The table lists the transverse speed of sound, longitudinal speed of sound and Poisson's ratio of 12 crystals of four elements. All values were calculated with PET-OMat-S in UPET.

```
crystal      structure  transverse speed of sound (km/s)  longitudinal speed of sound (km/s)  Poisson's ratio
AlGa2Sb2P        I-4m2                               2.7                                4.59             0.24
Mg4SiGe3N8          P1                               4.7                                8.20             0.25
Sc3AlGaN5           Cm                               4.8                                8.41             0.26
Zn4TeSe2S           Pm                               2.3                                4.19             0.29
ZrV2W3Si3         Amm2                               3.1                                5.74             0.30
PtGe2Te2Se        Imm2                               1.6                                2.99             0.31
FeCo8Se6S2      I4/mmm                               2.6                                5.02             0.32
Cd4Te2SeS           Cm                               1.6                                3.35             0.34
Mg5Hg2TeS6         R3m                               2.1                                4.30             0.34
In2CuAgSe4        Ama2                               1.7                                3.51             0.35
AlFe4Pd2Bi         R3m                               1.9                                4.07             0.36
Ni2CuAg3Sn2         Pm                               1.3                                3.58             0.42
```

The Poisson's ratio and the transverse speed of sound mostly move in opposite ways. A crystal with a higher Poisson's ratio usually has a lower transverse speed of sound. The trend has exceptions. One is Mg5Hg2TeS6. Its Poisson's ratio is 0.34, above the 0.31 of PtGe2Te2Se. But its transverse speed of sound, 2.1 km/s, is higher than the 1.6 km/s of PtGe2Te2Se.

Compare AlFe4Pd2Bi and Cd4Te2SeS as well. The Poisson's ratio is 0.36 for AlFe4Pd2Bi and 0.34 for Cd4Te2SeS. The higher Poisson's ratio thus belongs to AlFe4Pd2Bi. Even so, the transverse speed of sound of AlFe4Pd2Bi (1.9 km/s) is higher than that of Cd4Te2SeS (1.6 km/s). Ni2CuAg3Sn2 has the highest Poisson's ratio in the table, 0.42. The lowest Poisson's ratio belongs to AlGa2Sb2P, with 0.24. Keep in mind that calculations of this kind cannot tell us whether every crystal here can be made. Some are known only on paper.